### Change in volume per atom and distance to the site's neighbours of point defects in crystals that contain germanium

The table below lists the change in volume per atom and distance to the site's neighbours of 14 point defects in crystals that contain germanium, all calculated with PET-OMat-S+D3(BJ) in UPET.

```
crystal      crystal structure                      defect  change in volume (%)  mean distance to neighbours (Å)
La2GeI2                   R-3m                      25% Te                  −1.3                             3.11
Ga3TlGe4Te4                 Cm  Pb-doped, cell of 24 atoms                   2.5                             2.89
GeSnS4                    P3m1                    6.25% Cl                   0.8                             2.67
Si3Ge3Sn2                 P3m1                    12.5% In                  −0.1                             2.55
Si3Ge5Sn2                   C2  Al-doped, cell of 30 atoms                   0.7                             2.46
GeSnSe3S                  P3m1   P-doped, cell of 24 atoms                  −1.7                             2.46
CdCu2GeSe4               I-42m                      25% As                  −0.9                             2.43
SiGe2SnO8                 C2/m                    6.25% Cl                   8.8                             2.35
GeS2                  P4_2/nmc  Zn-doped, cell of 24 atoms                   0.5                             2.30
SiGe3O8                   C2/m                    16.7% Bi                   7.5                             2.14
Ge2SnN4                    R3m  Ga-doped, cell of 28 atoms                   0.7                             2.01
Li2GeO3                 Cmc2_1   F-doped, cell of 36 atoms                   0.0                             2.00
Si4GeC5                   P3m1  Al-doped, cell of 40 atoms                   0.2                             1.96
Si3Ge3N8                    R3   O-doped, cell of 28 atoms                   0.2                             1.88
```

The distance to the site's neighbours does not follow the change in volume per atom in any obvious way here. Taking the 3 crystals that contain oxygen as one group, we find a mean change in volume per atom of 5.4 %, and for all other crystals 0.1 %.